Calculated bulk modulus, estimated Vickers hardness and minimum optical phonon frequency for crystals that contain silicon

Using tblite with GFN1-xTB, the bulk modulus, estimated Vickers hardness and minimum optical phonon frequency were calculated for 14 crystals that contain silicon, and the results are collected in the table below.

```
crystal          bulk modulus (GPa)  estimated Vickers hardness (GPa)  min. optical phonon at Γ (cm⁻¹)
SiC7 (P-43m)                    393                             42.67                            498.4
Si4GeC5 (Cm)                    197                             19.87                            184.4
Si5SnC6 (R3)                    192                             17.98                            160.2
Si8GeC (Imm2)                   101                              7.70                             81.8
Si3Sn (P-4m2)                    80                              4.96                             73.2
Si9Ge5 (Cm)                      79                              6.28                             69.8
SiGe (wurtzite)                  76                              5.76                             62.4
Si5Sn (C2/m)                     82                              5.63                             46.9
Si4Ge5Sn (Cm)                    75                              5.38                             45.5
Si3Ge2Sn (Imm2)                  75                              4.78                             42.1
Si7GeSn2 (R3m)                   71                              4.36                             32.5
Si3Ge4Sn3 (Cm)                   68                              4.22                             32.1
Si4Ge7Sn3 (R3m)                  66                              4.29                             24.4
Si3Ge6Sn5 (R3m)                  63                              2.83                             20.1
```

The estimated Vickers hardness and the minimum optical phonon frequency seem to follow each other: in most cases, a crystal with a higher estimated Vickers hardness also has a higher minimum optical phonon frequency. An exception is SiGe: its estimated Vickers hardness is higher than that of Si3Sn (5.76 GPa against 4.96 GPa), yet its minimum optical phonon frequency is lower (62.4 cm⁻¹ against 73.2 cm⁻¹). For the crystals that contain carbon, 4 in total, the mean estimated Vickers hardness is 22.05 GPa. For the rest it is 4.85 GPa. The highest estimated Vickers hardness is found for SiC7 and the lowest for Si3Ge6Sn5, with values of 42.67 GPa and 2.83 GPa.